This entry collects density and lattice parameter a of 14 crystals of space group P-43m that contain arsenic. We calculated everything with MACE-MPA-0+D3(BJ), using MACE. The mean atomic mass is not a calculated result. It follows directly from the formula.

```json
[
  {"crystal": "B4AsN3", "mean atomic mass (u)": 20.02, "density (g/cm³)": 4.29, "a (Å)": 3.96},
  {"crystal": "B4As3N", "mean atomic mass (u)": 35.25, "density (g/cm³)": 4.97, "a (Å)": 4.55},
  {"crystal": "Al4AsN3", "mean atomic mass (u)": 28.11, "density (g/cm³)": 3.70, "a (Å)": 4.65},
  {"crystal": "Al4AsP3", "mean atomic mass (u)": 34.47, "density (g/cm³)": 2.76, "a (Å)": 5.49},
  {"crystal": "Al4As3P", "mean atomic mass (u)": 45.46, "density (g/cm³)": 3.42, "a (Å)": 5.61},
  {"crystal": "Ti4Co4SbAs3", "mean atomic mass (u)": 64.48, "density (g/cm³)": 7.10, "a (Å)": 5.66},
  {"crystal": "Ti4Co4Sb3As", "mean atomic mass (u)": 72.28, "density (g/cm³)": 7.51, "a (Å)": 5.77},
  {"crystal": "Al4SbAs3", "mean atomic mass (u)": 56.81, "density (g/cm³)": 3.93, "a (Å)": 5.77},
  {"crystal": "Al3InAs4", "mean atomic mass (u)": 61.93, "density (g/cm³)": 4.28, "a (Å)": 5.77},
  {"crystal": "Ga4SbAs3", "mean atomic mass (u)": 78.18, "density (g/cm³)": 5.37, "a (Å)": 5.78},
  {"crystal": "Sn3As4", "mean atomic mass (u)": 93.69, "density (g/cm³)": 5.60, "a (Å)": 5.79},
  {"crystal": "Al4Sb3As", "mean atomic mass (u)": 68.52, "density (g/cm³)": 4.19, "a (Å)": 6.01},
  {"crystal": "GaIn3As4", "mean atomic mass (u)": 89.23, "density (g/cm³)": 5.43, "a (Å)": 6.02},
  {"crystal": "In4As3P", "mean atomic mass (u)": 89.38, "density (g/cm³)": 5.31, "a (Å)": 6.07}
]
```

The lattice parameter a of In4As3P is largest in the table at 6.07 Å, while that of B4AsN3 is smallest at 3.96 Å. In most cases the crystal with the larger lattice parameter a also has the higher mean atomic mass.

Not every pair follows it. For Al4SbAs3 the lattice parameter a is 5.77 Å and for Ti4Co4SbAs3 it is 5.66 Å, but the mean atomic mass of Al4SbAs3 (56.81 u) is lower than that of Ti4Co4SbAs3 (64.48 u). Al4Sb3As also goes against the trend when compared with Ga4SbAs3. It has the larger lattice parameter a, 6.01 Å to 5.78 Å, and still its mean atomic mass of 68.52 u is lower than the 78.18 u found for Ga4SbAs3. On average, the lattice parameter a is 4.39 Å for the 3 crystals that contain nitrogen and 5.79 Å for the others.